The table holds the volume per atom and formation energy of 11 crystals that contain tungsten. All values are my own calculations with r2SCAN, run in VASP 6.6.1.

```json
[
  {"crystal": "Al3In3WO12 (R3)", "volume per atom (Å³)": 10.971, "formation energy (eV/atom)": -2.44},
  {"crystal": "Cu2WSnO6 (R-3)", "volume per atom (Å³)": 10.994, "formation energy (eV/atom)": -1.54},
  {"crystal": "WSeO6 (P4mm)", "volume per atom (Å³)": 13.174, "formation energy (eV/atom)": -1.17},
  {"crystal": "TaNbW2Si5 (Cm)", "volume per atom (Å³)": 14.844, "formation energy (eV/atom)": -0.23},
  {"crystal": "WMo (Amm2)", "volume per atom (Å³)": 15.840, "formation energy (eV/atom)": 0.00},
  {"crystal": "Zr2W3Si4 (C2/m)", "volume per atom (Å³)": 15.844, "formation energy (eV/atom)": 0.00},
  {"crystal": "TaNbRuW (F-43m)", "volume per atom (Å³)": 16.158, "formation energy (eV/atom)": -0.11},
  {"crystal": "WMo (P3m1)", "volume per atom (Å³)": 16.265, "formation energy (eV/atom)": 0.44},
  {"crystal": "W5S8 (C2/m)", "volume per atom (Å³)": 17.275, "formation energy (eV/atom)": -0.61},
  {"crystal": "HfNbW2Mo2 (Imm2)", "volume per atom (Å³)": 17.677, "formation energy (eV/atom)": -0.06},
  {"crystal": "W2SiGeTe8 (Pmmm)", "volume per atom (Å³)": 28.663, "formation energy (eV/atom)": 0.30}
]
```

Of all entries, W2SiGeTe8 comes out with the largest volume per atom (28.663 Å³), while Al3In3WO12 has the smallest (10.971 Å³). Crystals with a larger volume per atom mostly have a higher formation energy as well, though not without exceptions. W5S8 does not fit this: its volume per atom is larger than that of WMo (Amm2) (17.275 Å³ against 15.840 Å³), yet its formation energy is lower (-0.61 eV/atom against 0.00 eV/atom). These results say nothing about whether each crystal can actually be made, and some exist only on paper.